## Calculated c-axis product of resistivity and mean free path, bulk modulus and Drude plasma energy for crystals of four elements

For 9 crystals of four elements, the table gives c-axis product of resistivity and mean free path, bulk modulus and Drude plasma energy. Everything in it was computed with PBEsol in the unnamed plane-wave code. The values for mean atomic mass follow from the formula alone and weren't calculated.

| crystal | c-axis product of resistivity and mean free path (×10⁻¹⁶ Ω m²) | mean atomic mass (u) | bulk modulus (GPa) | Drude plasma energy (eV) |
|---|---|---|---|---|
| Ni2Pt2SiGe (P4mm) | 35.784 | 101.38 | 221 | 3.542 |
| AgAuPd2Sn (P3m1) | 11.938 | 127.28 | 127 | 6.257 |
| Zr2Ti2SiGe (P4mm) | 16.191 | 63.15 | 122 | 3.543 |
| TiCuRuW (P4mm) | 36.283 | 99.08 | 226 | 3.652 |
| TaWMoN3 (P3m1) | 10.156 | 83.79 | 377 | 5.582 |
| HfTiAsC (P4/mmm) | 10.000 | 78.32 | 165 | 4.898 |
| TiNbCN (P4/mmm) | 6.743 | 41.70 | 308 | 7.409 |
| AlInSbN (R3m) | 56.915 | 69.39 | 71 | 3.096 |
| TaAlNiIr (P4mm) | 14.486 | 114.71 | 233 | 5.338 |

Crystals with a larger c-axis product of resistivity and mean free path mostly have a lower Drude plasma energy, though not in every case. A case that breaks the pattern is AgAuPd2Sn. Its c-axis product of resistivity and mean free path is larger than that of HfTiAsC (11.938 ×10⁻¹⁶ Ω m² vs. 10.000 ×10⁻¹⁶ Ω m²), and still its Drude plasma energy is higher, 6.257 eV against 4.898 eV for HfTiAsC. The highest Drude plasma energy here belongs to TiNbCN, at 7.409 eV. The lowest Drude plasma energy belongs to AlInSbN, at 3.096 eV.